Computed density of states near the Fermi level and elastic constant C33 for crystals that contain tungsten

The entries in the table are the density of states near the Fermi level and elastic constant C33 of 6 crystals that contain tungsten, computed with rVV10 in the unnamed plane-wave code.

```
crystal   structure  DOS within 0.2 eV of the Fermi level (states/eV per atom)  C33 (GPa)
ZrWTe2S2      P-6m2                                                        0.6      54.12
NbWTe4        P-6m2                                                        0.6      47.05
TaWTe4        P-6m2                                                        0.5      49.05
NbWSe4        P-6m2                                                        0.5      58.45
TaWS4         P-6m2                                                        0.4      60.36
WSnSe2S2       P3m1                                                        0.3      43.85
```

The density of states near the Fermi level does not follow the elastic constant C33 in any recognisable way here. Of the crystals listed, TaWS4 has the highest elastic constant C33, 60.36 GPa, and WSnSe2S2 the lowest, 43.85 GPa.